The table lists the band gaps of 15 crystals that contain nitrogen, as calculated with PBE+D3(BJ) in CP2K. The crystal structures had been relaxed with PBE before these calculations were made. It should be kept in mind that the mean atomic mass is given by the formula alone.

```
crystal               band gap (eV)  mean atomic mass (u)
MgSiN2 (Pna2_1)                3.95                  20.1
GaAlN2 (Pmn2_1)                2.73                  31.2
Mg4SiGe2SnN8 (P1)              2.52                  31.3
AlGa2N3 (Imm2)                 2.26                  34.7
Ge3N4 (Fd-3m)                  1.88                  39.1
BaSrZn2N2F2 (P2_1/m)           1.33                  52.7
BaSrZn2N2F2 (P4mm)             1.28                  52.7
Al2Ga3InN6 (P3m1)              1.09                  38.5
GaBPN (P3m1)                   0.44                  31.4
Cs2Zn3SN2 (P6/mmm)             0.26                  65.3
AlGaSbN (Cm)                   0.00                  58.1
Ga5AsP2N2 (Cm)                 0.00                  51.3
GaInAsN (P3m1)                 0.00                  68.4
Ga2In2SbN3 (Pm)                0.00                  66.6
Al2Ga2AsN3 (P3m1)              0.00                  38.8
```

A tendency is seen for the band gap to fall as the mean atomic mass rises: a higher mean atomic mass mostly goes with a smaller band gap. An exception is found in Ge3N4 and GaBPN: the mean atomic mass of Ge3N4 is higher (39.1 u against 31.4 u), yet its band gap is larger (1.88 eV against 0.44 eV).